**A table of crystals of two elements with their volume per atom and effective hole mass**

Below are 14 crystals of two elements. Their volume per atom and effective hole mass come from PBE calculations carried out in VASP 6.6.1.

| crystal | volume per atom (Å³) | hole mass (mₑ) |
|---|---|---|
| Cs3Sb (Fm-3m) | 51.07 | 0.763 |
| WSe3 (P-42_1m) | 43.16 | 1.537 |
| CsH (CsCl type) | 28.72 | 0.486 |
| Ga2Se3 (Cc) | 26.14 | 0.322 |
| CdP2 (Pna2_1) | 23.94 | 0.549 |
| SiGe2 (Imm2) | 22.75 | 0.092 |
| Si9Sn (I-4m2) | 21.76 | 0.207 |
| Si3Ge (Pmn2_1) | 21.13 | 0.229 |
| Si11Ge (P-4m2) | 20.67 | 0.209 |
| SnO2 (rutile) | 12.62 | 1.455 |
| NbN (I4_1md) | 10.94 | 0.863 |
| MnO2 (Pnma) | 10.22 | 1.765 |
| TiO2 (fluorite) | 9.42 | 0.573 |
| SiO2 (rutile) | 8.05 | 1.276 |

The volume per atom does not follow the effective hole mass in any clear way here. The 4 crystals that contain oxygen have a mean effective hole mass of 1.267 mₑ, the others one of 0.526 mₑ. The effective hole mass ranges from 0.092 mₑ for SiGe2 to 1.765 mₑ for MnO2.

Densities calculated with PBE are usually slightly too low, because the volumes are slightly too large.